For 14 lithium vacancies, the maximum gap near the Fermi level and defect formation energy were calculated with PBE using VASP. The values are given below.

| crystal | crystal structure | defect | max. gap near the Fermi level (eV) | defect formation energy (eV) |
|---|---|---|---|---|
| Li3As | Fm-3m | Li vacancy (next to 8 Li), cell of 63 atoms | 1.2 | 0.7 |
| Li2Zn2AsP | R3m | Li vacancy (10-fold site), +1.2% biaxial strain in the (0001) plane, cell of 23 atoms | 0.9 | 1.6 |
| NaLiS2 | P3m1 | Li vacancy (site 3 of 4), cell of 47 atoms | 1.0 | 2.3 |
| LiNbMnO4 | P4_322 | Li vacancy, cell of 27 atoms | 0.9 | 2.8 |
| LiAgO | P-42m | Li vacancy, cell of 23 atoms | 0.9 | 3.0 |
| Li2S | Immm | Li vacancy, +3.6% biaxial strain in the (110) plane, cell of 23 atoms | 3.4 | 3.3 |
| LiGaS2 | R3m | Li vacancy, cell of 27 atoms | 0.4 | 3.3 |
| Li4SiGeS6 | Cm | Li vacancy (site 1 of 2), cell of 35 atoms | 2.2 | 3.7 |
| Na3LiI4 | P-43m | Li vacancy, cell of 31 atoms | 3.8 | 3.7 |
| LiBr | rock salt | Li vacancy, cell of 53 atoms | 4.9 | 4.0 |
| Li2HfWO6 | R3 | Li vacancy (3-fold site), cell of 39 atoms | 2.8 | 4.8 |
| LiHO | – | Li vacancy, sheet, cell of 23 atoms | 3.5 | 4.9 |
| LiIO3 | P6_3 | Li vacancy, cell of 29 atoms | 3.4 | 4.9 |
| Na2LiF3 | P-3m1 | Li vacancy, cell of 23 atoms | 6.7 | 6.5 |

- On the whole, maximum gap near the Fermi level increases along with defect formation energy: where the defect formation energy is higher, the maximum gap near the Fermi level is usually larger too.
- A counterexample is given by the Li vacancy in LiGaS2 and the Li vacancy in Li3As. Although the Li vacancy in LiGaS2 has the higher defect formation energy (3.3 eV against 0.7 eV), a smaller maximum gap near the Fermi level is obtained for it (0.4 eV against 1.2 eV).
- In terms of defect formation energy, the Li vacancy in Na2LiF3 comes out on top with 6.5 eV, and the Li vacancy in Li3As at the bottom with 0.7 eV.

All defects are taken as neutral, with energies given relative to the pure elements as the source and sink of atoms.